## Crystals of space group I-4m2 that contain arsenic: minimum direct gap and lattice parameter a

We ran r2SCAN+rVV10 calculations in VASP for 6 crystals of space group I-4m2 that contain arsenic, and the table gives their minimum direct gap and lattice parameter a. Unlike the other columns, the mean atomic mass comes from the formula and was not calculated.

| crystal | mean atomic mass (u) | minimum direct gap (eV) | a (Å) |
|---|---|---|---|
| Al3As2P | 43.63 | 2.131 | 3.96 |
| Al2Ga2B3As7 | 53.59 | 0.888 | 3.70 |
| Ga3AsP2 | 57.67 | 1.730 | 3.90 |
| Al3SbAs2 | 58.76 | 1.575 | 4.13 |
| Ga3SbAs2 | 80.13 | 0.471 | 4.11 |
| In3As2P | 87.55 | 0.406 | 4.26 |

Crystals with a higher mean atomic mass mostly have a larger lattice parameter a as well. The tendency does not hold for Al2Ga2B3As7 and Al3As2P. The mean atomic mass of Al2Ga2B3As7 is higher, at 53.59 u against 43.63 u, but its lattice parameter a is smaller: 3.70 Å against 3.96 Å.